## Calculated volume per atom and band gap of crystals that contain cadmium

The table holds calculated volume per atom and band gap of 17 crystals that contain cadmium. Method: PBE+D3(BJ). Program: GPAW. Band gaps calculated with PBE+D3(BJ) are usually smaller than measured ones.

<table>
<tr><th>crystal</th><th>structure</th><th>volume per atom (Å³)</th><th>band gap (eV)</th></tr>
<tr><td>ZnCd2Cl6</td><td>P-3m1</td><td>23.59</td><td>3.617</td></tr>
<tr><td>CaCdBr4</td><td>C2/m</td><td>30.47</td><td>3.058</td></tr>
<tr><td>MgCdTe2</td><td>I-42d</td><td>33.51</td><td>1.651</td></tr>
<tr><td>ZnCd3S4</td><td>P-43m</td><td>23.46</td><td>1.300</td></tr>
<tr><td>MgCdSeS</td><td>P3m1</td><td>25.26</td><td>1.290</td></tr>
<tr><td>Cd2SeS</td><td>P3m1</td><td>26.66</td><td>0.757</td></tr>
<tr><td>CdSe</td><td>wurtzite</td><td>28.41</td><td>0.635</td></tr>
<tr><td>Cd2TeS</td><td>P-4m2</td><td>29.32</td><td>0.543</td></tr>
<tr><td>CdSnO2</td><td>Pmm2</td><td>16.53</td><td>0.326</td></tr>
<tr><td>Cd2TeSe</td><td>P3m1</td><td>31.31</td><td>0.255</td></tr>
<tr><td>HgCdTe2</td><td>R3m</td><td>34.66</td><td>0.000</td></tr>
<tr><td>MnCdAsCl</td><td>P-6m2</td><td>24.58</td><td>0.000</td></tr>
<tr><td>CdAg2GeO4</td><td>P-3m1</td><td>12.95</td><td>0.000</td></tr>
<tr><td>CdPbSeS</td><td>P-6m2</td><td>32.13</td><td>0.000</td></tr>
<tr><td>CdSbTe3</td><td>C2/m</td><td>32.72</td><td>0.000</td></tr>
<tr><td>CdHgTeSe</td><td>Pmm2</td><td>31.75</td><td>0.000</td></tr>
<tr><td>CdO</td><td>P4/nmm</td><td>13.85</td><td>0.000</td></tr>
</table>

Sorting by volume per atom gives no clear order in the band gap. For ZnCd2Cl6 and ZnCd3S4, the volume per atom is close: 23.59 Å³ and 23.46 Å³. The band gap, however, is 3.617 eV for ZnCd2Cl6 and 1.300 eV for ZnCd3S4.